The table below collects the distance to the site's neighbours and change in volume per atom of 8 point defects in crystals that contain nitrogen, all of which were calculated at the PET-OMat-S level with UPET 0.3.1.

<table>
<tr><th>crystal</th><th>crystal structure</th><th>defect</th><th>mean distance to neighbours (Å)</th><th>change in volume (%)</th></tr>
<tr><td>Nb3CN2</td><td>Amm2</td><td>6.67% V</td><td>2.197</td><td>-1.4</td></tr>
<tr><td>SiGeSnN4</td><td>P2_1/m</td><td>25% B</td><td>1.624</td><td>-4.0</td></tr>
<tr><td>YScIn2N4</td><td>R3m</td><td>6.25% O</td><td>2.389</td><td>0.4</td></tr>
<tr><td>HfN</td><td>rock salt</td><td>6.25% Mn</td><td>2.280</td><td>-0.4</td></tr>
<tr><td>ZrHfN2</td><td>P-1</td><td>C-doped, cell of 32 atoms</td><td>2.267</td><td>0.5</td></tr>
<tr><td>SrSnN2</td><td>P4/nmm</td><td>Nb-doped, cell of 32 atoms</td><td>2.076</td><td>-0.4</td></tr>
<tr><td>AlB5N6</td><td>R3</td><td>O-doped, cell of 48 atoms</td><td>1.665</td><td>-0.2</td></tr>
<tr><td>Y3Sc4N7</td><td>R3m</td><td>4.76% C</td><td>2.374</td><td>0.6</td></tr>
</table>

On the whole, the change in volume per atom and the distance to the site's neighbours rise together: where the change in volume per atom is larger, the distance to the site's neighbours is usually larger too. One departure from the trend concerns O-doped AlB5N6 and Nb3CN2 with 6.67% V. Although the change in volume per atom of O-doped AlB5N6 is larger, at -0.2 % compared with -1.4 %, its distance to the site's neighbours is smaller, 1.665 Å against 2.197 Å. Of the crystals in the table, Y3Sc4N7 with 4.76% C has the largest change in volume per atom, at 0.6 %, while SiGeSnN4 with 25% B has the smallest, at -4.0 %.